### Calculated mean nearest-neighbour distance and formation energy of crystals that contain niobium

The table lists the mean nearest-neighbour distance and formation energy of 11 crystals that contain niobium, calculated with r2SCAN in VASP 6.6.1.

```
crystal	structure	mean nearest-neighbour distance (Å)	formation energy (eV/atom)
TaNbSb2	Imm2	2.7926	-0.1050
Li4TaNb3O12	R3	1.9199	-2.8915
Nb2SnPb3O9	Pm	2.0507	-2.0868
NbW7	P-4m2	2.6109	0.0894
Ta2NbWMo2C3N3	Cm	2.1749	-0.6229
Nb2Cd3Sb3P	R3m	2.5593	0.1055
NbCrO4	I-4m2	1.9790	-2.6816
Hf3Nb2MoN6	P-3m1	2.2109	-1.4580
TaNbP2	Pmm2	2.5355	-1.0516
Zr3NbN4	Pm-3m	2.2719	-1.7712
Nb3RuO8	R-3	2.0523	-2.2216
```

Crystals with a higher formation energy generally have a larger mean nearest-neighbour distance as well, though not without exception. Ta2NbWMo2C3N3 and Zr3NbN4 run against this trend. The formation energy of Ta2NbWMo2C3N3 is higher (-0.6229 eV/atom versus -1.7712 eV/atom), while its mean nearest-neighbour distance is smaller (2.1749 Å versus 2.2719 Å).